The ionisation energy, electron affinity and minimum direct gap of films that contain silicon compared

The ionisation energy, electron affinity and minimum direct gap of 13 films that contain silicon were calculated with WC in GPAW, and the results are collected in the following table. The crystal structures used here had been relaxed beforehand with another method, PBEsol.

```json
[
  {"crystal": "SiO2(001)", "crystal structure": "P4_12_12", "film": "7.0 Å", "ionisation energy (eV)": 8.080, "electron affinity (eV)": 4.416, "minimum direct gap (eV)": 3.683},
  {"crystal": "SiGeN2O(001)", "crystal structure": "P2_1", "film": "9.6 Å", "ionisation energy (eV)": 6.365, "electron affinity (eV)": 3.672, "minimum direct gap (eV)": 2.967},
  {"crystal": "SiGe(110)", "crystal structure": "zinc blende", "film": "5.9 Å, H-capped", "ionisation energy (eV)": 4.614, "electron affinity (eV)": 3.066, "minimum direct gap (eV)": 1.548},
  {"crystal": "Si6SeO11(10-11)", "crystal structure": "–", "film": "14 Å, Se at the surface", "ionisation energy (eV)": 5.743, "electron affinity (eV)": 4.478, "minimum direct gap (eV)": 1.278},
  {"crystal": "Si6SO11(10-11)", "crystal structure": "–", "film": "14 Å, S at the surface", "ionisation energy (eV)": 6.166, "electron affinity (eV)": 5.030, "minimum direct gap (eV)": 1.147},
  {"crystal": "SiSn(100)", "crystal structure": "Ama2", "film": "8.4 Å, H-capped", "ionisation energy (eV)": 4.508, "electron affinity (eV)": 3.449, "minimum direct gap (eV)": 1.059},
  {"crystal": "Si2GeN4(010)", "crystal structure": "P2_1/m", "film": "7.4 Å", "ionisation energy (eV)": 5.710, "electron affinity (eV)": 4.724, "minimum direct gap (eV)": 0.986},
  {"crystal": "Si7C(010)", "crystal structure": "Cm", "film": "3.6 Å", "ionisation energy (eV)": 5.103, "electron affinity (eV)": 4.407, "minimum direct gap (eV)": 0.829},
  {"crystal": "SrAl2Si2(11-20)", "crystal structure": "P-3m1", "film": "8.4 Å", "ionisation energy (eV)": 3.645, "electron affinity (eV)": 3.242, "minimum direct gap (eV)": 0.799},
  {"crystal": "Si2Sn(100)", "crystal structure": "I4_1/amd", "film": "8.2 Å, H-capped", "ionisation energy (eV)": 4.390, "electron affinity (eV)": 3.747, "minimum direct gap (eV)": 0.643},
  {"crystal": "Si5Sn(010)", "crystal structure": "Imm2", "film": "17.8 Å, H-capped", "ionisation energy (eV)": 4.174, "electron affinity (eV)": 3.678, "minimum direct gap (eV)": 0.496},
  {"crystal": "SnGeSiC(11-20)", "crystal structure": "P3m1", "film": "7.4 Å", "ionisation energy (eV)": 4.597, "electron affinity (eV)": 4.335, "minimum direct gap (eV)": 0.261},
  {"crystal": "SiC2(11-20)", "crystal structure": "P-3m1", "film": "4.4 Å", "ionisation energy (eV)": 4.623, "electron affinity (eV)": 4.452, "minimum direct gap (eV)": 0.174}
]
```

Broadly speaking, the crystals with a higher ionisation energy are also those with a larger minimum direct gap, though the link is a tendency rather than a rule. A case that runs against it is SiC2(11-20), whose ionisation energy of 4.623 eV exceeds the 3.645 eV of SrAl2Si2(11-20), while its minimum direct gap of 0.174 eV is smaller than the value for SrAl2Si2(11-20), 0.799 eV. We find another departure from the pattern in Si2GeN4(010) and SiGe(110). With 5.710 eV, the ionisation energy of Si2GeN4(010) is higher than the 4.614 eV of SiGe(110), and yet the minimum direct gap of Si2GeN4(010), 0.986 eV, is smaller than that of SiGe(110), 1.548 eV. The minimum direct gap is largest for SiO2(001), at 3.683 eV, and smallest for SiC2(11-20), at 0.174 eV. The 4 crystals that contain oxygen have a mean minimum direct gap of 2.269 eV, while the others average 0.755 eV.